### Computed elastic constant C33 and elastic constant C13 for crystals that contain sulfur

Here I report calculated elastic constant C33 and elastic constant C13 for 9 crystals that contain sulfur. All values come from PET-OMat-S+D3(BJ) calculations carried out in UPET.

| crystal | C33 (GPa) | C13 (GPa) |
|---|---|---|
| GeSn3Se4S4 | 30.6 | 16 |
| TiSn3SeS7 | 35.5 | 12 |
| In2SeS | 35.6 | 15 |
| ZrHfS4 | 45.6 | 10 |
| Ga2AgSbS5 | 57.8 | 19 |
| Mg2TeS | 65.0 | 33 |
| CdHgTeS | 82.0 | 34 |
| Cd2SeS | 84.3 | 39 |
| Cd2HgS3 | 90.3 | 41 |

In terms of elastic constant C33, Cd2HgS3 (90.3 GPa) and GeSn3Se4S4 (30.6 GPa) mark the two ends of the set. A higher elastic constant C13 mostly goes along with a higher elastic constant C33 in this set.

An exception is found for GeSn3Se4S4 and ZrHfS4: the elastic constant C13 of GeSn3Se4S4 is higher (16 GPa against 10 GPa), yet its elastic constant C33 is lower (30.6 GPa against 45.6 GPa). The 3 crystals that contain cadmium have a mean elastic constant C33 of 85.5 GPa, against 45.0 GPa for the rest. Calculations of this type leave open whether each crystal can be made. Several of them are known only on paper.